Computed Poisson's ratio, Young's modulus, mean nearest-neighbour distance and transverse speed of sound of crystals that contain copper

The table lists Poisson's ratio, Young's modulus, mean nearest-neighbour distance and transverse speed of sound for 12 crystals that contain copper. All values were calculated with SevenNet-0 in SevenNet.

| crystal | structure | Poisson's ratio | Young's modulus (GPa) | mean nearest-neighbour distance (Å) | transverse speed of sound (km/s) |
|---|---|---|---|---|---|
| TiCu | C2/m | 0.41 | 60.88 | 2.485 | 1.85 |
| In5Ni4Cu | P4/m | 0.45 | 38.33 | 2.709 | 1.20 |
| CuPb3Te2Se2 | Pm | 0.33 | 36.69 | 2.781 | 1.37 |
| CoCuAuPt | Pmm2 | 0.39 | 98.15 | 2.667 | 1.54 |
| TaNb2Al7Cu2 | Cm | 0.38 | 105.90 | 2.655 | 2.51 |
| Al3CuAs2Se2 | P-4m2 | 0.32 | 72.16 | 2.454 | 2.58 |
| AlInCu2O4 | R-3m | 0.38 | 103.11 | 1.919 | 2.57 |
| ScAlCu2O4 | P312 | 0.33 | 140.80 | 1.899 | 3.36 |
| Cu4ICl3 | P-43m | 0.41 | 28.48 | 2.396 | 1.47 |
| NdCuO3 | cubic perovskite | 0.31 | 215.73 | 2.076 | 3.30 |
| La2Cu2PbO6 | I4/mmm | 0.37 | 98.11 | 2.144 | 2.15 |
| Ti2AlCu | P3m1 | 0.42 | 50.47 | 2.732 | 1.90 |

The highest Young's modulus in the table belongs to NdCuO3, at 215.73 GPa, and the lowest to Cu4ICl3, at 28.48 GPa. On the whole, Young's modulus follows transverse speed of sound: where the transverse speed of sound is higher, the Young's modulus tends to be higher.

Compare Al3CuAs2Se2 with CoCuAuPt. Al3CuAs2Se2 has the higher transverse speed of sound, 2.58 km/s against 1.54 km/s, and still its Young's modulus of 72.16 GPa is lower than the 98.15 GPa of CoCuAuPt. Another case runs against the tendency. The transverse speed of sound of Cu4ICl3 (1.47 km/s) is higher than that of In5Ni4Cu (1.20 km/s), whereas the Young's modulus of Cu4ICl3 (28.48 GPa) is lower than the Young's modulus of In5Ni4Cu (38.33 GPa). Close in transverse speed of sound, at 3.36 km/s and 3.30 km/s, the crystals ScAlCu2O4 and NdCuO3 are far apart in Young's modulus, at 140.80 GPa and 215.73 GPa. Split by whether they contain oxygen, the crystals differ in mean Young's modulus: 139.44 GPa for those 4, 61.38 GPa for the others.